# Computed band gaps of selected crystals that contain ruthenium

For 11 crystals that contain ruthenium, the band gaps were calculated with HSE06 using VASP, and the results are collected in the table below. Unlike the other columns, the mean atomic mass was not calculated. It is fixed by the formula of each crystal.

```
crystal                mean atomic mass (u)  band gap (eV)
PtRu (CsCl type)                      148.1           0.00
PtRu (P4/mmm)                         148.1           0.00
RuS2 (rutile)                          55.1           0.00
AlRu (CsCl type)                       64.0           0.00
Al2Ru (Fddd)                           51.7           0.61
AlGaRu (Fdd2)                          65.9           0.61
Ru2SiGe (P2_1)                         75.7           0.64
RuSi (P2_13)                           64.6           0.76
NbRuSb (half-Heusler)                 105.2           1.03
NbRuAs (half-Heusler)                  89.6           1.05
Ba2LaRuO6 (P-1)                        61.1           2.21
```

No clear trend links the mean atomic mass to the band gap in these results.